Films with (11-20) faces: ionisation energy and band gap

For 18 films with (11-20) faces, the ionisation energy and band gap were calculated at the PBE level using GPAW. The results are collected in the following table. The geometries used here come from an earlier relaxation with PBEsol.

| crystal | crystal structure | film | ionisation energy (eV) | band gap (eV) |
|---|---|---|---|---|
| In2SbP(11-20) | R3m | 6.5 Å | 4.731 | 0.33 |
| In3Sb2P(11-20) | P3m1 | 6.7 Å | 4.677 | 0.37 |
| TiSiGeC(11-20) | P3m1 | 7.3 Å | 4.441 | 0.38 |
| SnPbSeS(11-20) | R3m | 8.4 Å | 4.449 | 0.93 |
| SiGe2Sn(11-20) | R3m | 8.2 Å, H-capped | 4.530 | 1.06 |
| Sn2TeSe(11-20) | R-3m | 4.3 Å | 4.728 | 1.06 |
| GaIn2N3(11-20) | P3m1 | 3.4 Å | 5.480 | 1.36 |
| Ca2IN(11-20) | R-3m | 3.8 Å | 3.294 | 1.43 |
| AgAuI2(11-20) | R3m | 4.6 Å | 4.920 | 1.59 |
| LiScTe2(11-20) | R3m | 4.6 Å | 5.476 | 1.70 |
| GaInAs2(11-20) | P3m1 | 4.1 Å | 5.393 | 1.72 |
| GaP(11-20) | wurtzite | 7.7 Å | 5.496 | 1.80 |
| MgZnO2(11-20) | R3m | 9.7 Å | 5.510 | 1.93 |
| Al2GaP3(11-20) | P3m1 | 3.9 Å | 5.893 | 2.11 |
| MgHg2SeS2(11-20) | P3m1 | 4.2 Å | 5.937 | 2.47 |
| AlN(11-20) | wurtzite | 9.3 Å | 5.843 | 3.04 |
| BN(11-20) | wurtzite | 5.1 Å | 6.565 | 3.93 |
| Li2BrCl(11-20) | P3m1 | 16.0 Å | 7.163 | 5.30 |

The ionisation energy is highest for Li2BrCl(11-20) and lowest for Ca2IN(11-20), at 7.163 eV and 3.294 eV respectively. A higher ionisation energy mostly goes with a larger band gap in this table. The trend does not hold for every pair. In2SbP(11-20) has the higher ionisation energy (4.731 eV against 3.294 eV), yet its band gap is smaller than that of Ca2IN(11-20) (0.33 eV against 1.43 eV). The 3 crystals that contain tin have a mean ionisation energy of 4.569 eV. The others have a mean of 5.388 eV.